# Point defects in crystals that contain titanium: distance to the site's neighbours and change in volume per atom

The table lists the distance to the site's neighbours and change in volume per atom of 16 point defects in crystals that contain titanium, calculated with PET-OMat-S in UPET.

```
crystal     crystal structure                                                                defect  mean distance to neighbours (Å)  change in volume (%)
Ti                        hcp                                                              2.08% Ga                             2.88                  -0.4
Ti3Al2W3C4              P-3m1                                                              16.7% Zr                             2.32                   2.3
Na2TiCuS4               P-6m2                                                              6.25% Cl                             2.40                   0.7
HfTiO4                 Pmn2_1                                             N-doped, cell of 24 atoms                             2.01                   0.3
Hf3TiO8                 P-43m                                            Ta-doped, cell of 48 atoms                             1.91                   0.4
HfTiSi2                Pmc2_1                                                                25% Zr                             2.76                   2.1
TiO2                 I4_1/amd                         10% Nb, −1% biaxial strain in the (001) plane                             2.00                   1.6
ZrTi2                  P6/mmm                                                               8.33% Y                             3.15                   0.9
HfTi2VO8                   Pm                                            Ta-doped, cell of 24 atoms                             1.95                   2.9
Ti4Co7Ge6               Im-3m                                            Sn-doped, cell of 34 atoms                             2.53                   1.6
Li4TiO4                  Cmcm                                            Sb-doped, cell of 36 atoms                             1.98                   1.8
TiTaRe2               Heusler                                            Nb-doped, cell of 32 atoms                             2.75                   0.5
Ti5C2N3                  R-3m                                                               16.7% B                             2.18                   0.7
TiTaSi4                P2_1/m                                                              12.5% Bi                             2.91                  12.1
TiCo3              Cu3Au type                                            Ta-doped, cell of 32 atoms                             2.56                   0.8
TiN                    I4/mmm  Mo-doped, +2.25% biaxial strain in the (001) plane, cell of 32 atoms                             2.19                   0.2
```

No clear link between change in volume per atom and distance to the site's neighbours appears in these data. The largest change in volume per atom in the table belongs to TiTaSi4 with 12.5% Bi (12.1 %), the smallest to Ti with 2.08% Ga (-0.4 %).